**Table of formation energy and mean nearest-neighbour distance for crystals that contain palladium**

The table lists the formation energy and mean nearest-neighbour distance of 10 crystals that contain palladium, calculated with HSE06 in the unnamed code.

<table>
<tr><th>crystal</th><th>structure</th><th>formation energy (eV/atom)</th><th>mean nearest-neighbour distance (Å)</th></tr>
<tr><td>PdSn</td><td>NiAs type</td><td>−0.6305</td><td>2.72</td></tr>
<tr><td>TiPd</td><td>P2_1/m</td><td>−0.6024</td><td>2.70</td></tr>
<tr><td>InPd4Sn2Sb</td><td>I4/mmm</td><td>−0.3611</td><td>2.73</td></tr>
<tr><td>Ti3Pd</td><td>Pm-3n</td><td>−0.3597</td><td>2.59</td></tr>
<tr><td>Ta2Pd5Ir5</td><td>P2/m</td><td>−0.3293</td><td>2.71</td></tr>
<tr><td>Pd3RuSi8</td><td>Pm-3m</td><td>−0.3280</td><td>2.44</td></tr>
<tr><td>TaPd3Rh5</td><td>Imm2</td><td>−0.3067</td><td>2.68</td></tr>
<tr><td>PdSe2</td><td>Pa-3</td><td>−0.2797</td><td>2.44</td></tr>
<tr><td>CuAuPdSn2</td><td>P3m1</td><td>−0.2613</td><td>2.69</td></tr>
<tr><td>TaPd</td><td>R-3m</td><td>−0.1715</td><td>2.83</td></tr>
</table>

For TaPd, a formation energy of −0.1715 eV/atom is obtained, the highest in the table. The lowest, −0.6305 eV/atom, is obtained for PdSn. A clear connection between the mean nearest-neighbour distance and the formation energy is not apparent in these data. Averaged over the 3 crystals that contain tantalum, the formation energy is −0.2692 eV/atom. For the remaining crystals the average is −0.4032 eV/atom. For TiPd (2.70 Å) and CuAuPdSn2 (2.69 Å), the mean nearest-neighbour distance is nearly the same, whereas the formation energy is −0.6024 eV/atom for the former and −0.2613 eV/atom for the latter.